Listed here are 18 crystals of three elements together with their net spin moments per atom, which were obtained from r2SCAN calculations in VASP 6.6.1. Structural relaxation had been carried out separately with PBEsol, prior to the calculations reported here. The mean atomic mass is not a calculated result but follows directly from the chemical formula.

| crystal | structure | net moment per atom (μB) | mean atomic mass (u) |
|---|---|---|---|
| Co2RhIr | R-3m | 1.3 | 103 |
| Fe2NiPt | I4/mmm | 1.7 | 91 |
| Mn5In6Co | Immm | 1.5 | 85 |
| HfMn6Ge6 | P6/mmm | 1.0 | 73 |
| Al2Co3Rh3 | P-6m2 | 0.9 | 67 |
| FeRhSi | P-62m | 1.0 | 62 |
| MnFe2Ge | Heusler | 1.4 | 60 |
| Mn3Ga2Fe3 | C2/m | 1.6 | 59 |
| Nb2MnB2 | P4/mbm | 0.1 | 52 |
| GdNbO4 | I4_1/a | 1.2 | 52 |
| CoSnO3 | R-3 | 0.0 | 45 |
| Mn2Cd2O7 | Fd-3m | 0.4 | 41 |
| VRuO3 | R3c | 0.2 | 40 |
| Zn2NiO3 | Imm2 | 0.0 | 40 |
| Mg3CuS4 | P-6m2 | 0.1 | 33 |
| Na2RuO3 | C2/m | 0.3 | 33 |
| Mn2AlB2 | Cmmm | 0.2 | 32 |
| Ti3VO8 | Immm | 0.1 | 27 |

- There is a general tendency for the mean atomic mass to be higher where the net spin moment per atom is larger.
- Compared with CoSnO3, Mn2AlB2 has a larger net spin moment per atom (0.2 μB vs. 0.0 μB) and still a lower mean atomic mass (32 u vs. 45 u), contrary to the trend.
- The 4 crystals that contain iron have a mean net spin moment per atom of 1.4 μB, compared with 0.5 μB for the rest.